This table holds calculated lattice parameter a, density and formation energy for 9 crystals of space group P-3m1 that contain silicon. The method is LDA, and the program is SIESTA 5.4.2.

| crystal | a (Å) | density (g/cm³) | formation energy (eV/atom) |
|---|---|---|---|
| CaLi2SiO4 | 2.93 | 2.9 | -2.55 |
| SiGe3 | 3.95 | 4.7 | 0.02 |
| NbAlSiC | 3.01 | 5.0 | -0.05 |
| Co2NiSi6 | 3.74 | 5.1 | -0.59 |
| Ni2RuSi6 | 3.83 | 5.3 | -0.42 |
| Pd3Si2 | 4.05 | 8.6 | -0.50 |
| Ru3Si2 | 3.95 | 8.8 | -0.29 |
| Pt3Si2 | 4.10 | 13.7 | -0.52 |
| Ir3Si2 | 3.95 | 15.1 | -0.63 |

Crystals with a larger lattice parameter a mostly have a higher density too. Co2NiSi6 and SiGe3 are one counterexample. The lattice parameter a of SiGe3 (3.95 Å) is larger than that of Co2NiSi6 (3.74 Å), but the density of SiGe3 (4.7 g/cm³) is lower than that of Co2NiSi6 (5.1 g/cm³).